**Selected crystals that contain arsenic: calculated minimum optical phonon frequency, maximum zone-centre phonon frequency without LO shift and band gap**

This table contains calculated minimum optical phonon frequency, maximum zone-centre phonon frequency without LO shift and band gap for 11 crystals that contain arsenic. Method: PBE. Code: Quantum ESPRESSO 7.5.

\begin{tabular}{lrrrr}
\hline
crystal & structure & min. optical phonon at Γ (cm⁻¹) & max. phonon at Γ, no LO shift (cm⁻¹) & band gap (eV) \\
\hline
RbAsF6 & R-3 & 40.08 & 644.05 & 4.95 \\
KAsF6 & R-3 & 45.76 & 630.91 & 5.02 \\
Al2BAs2P & Imm2 & 89.40 & 600.25 & 0.56 \\
LiBeAs & P4/nmm & 109.22 & 555.25 & 1.00 \\
In2AsN & Pmn2\_1 & 37.03 & 453.79 & 0.00 \\
Al3GaAs2P2 & Pmm2 & 76.13 & 432.34 & 1.27 \\
Si3As4 & I-43d & 59.95 & 379.07 & 0.00 \\
Nb2AsP & Cm & 138.20 & 377.72 & 0.00 \\
Al4Sb3As & P-43m & 69.49 & 341.82 & 0.73 \\
In2AsP & P-4m2 & 57.60 & 277.29 & 0.00 \\
In2SbAs & P-4m2 & 42.00 & 186.76 & 0.00 \\
\hline
\end{tabular}

The 3 crystals that contain indium have a mean band gap of 0.00 eV, the remaining ones 1.69 eV. Crystals with a higher maximum zone-centre phonon frequency without LO shift tend to have a larger band gap. The trend does not hold for In2AsN relative to Al4Sb3As: maximum zone-centre phonon frequency without LO shift 453.79 cm⁻¹ against 341.82 cm⁻¹, band gap 0.00 eV against 0.73 eV. The crystal with the higher maximum zone-centre phonon frequency without LO shift thus has the smaller band gap.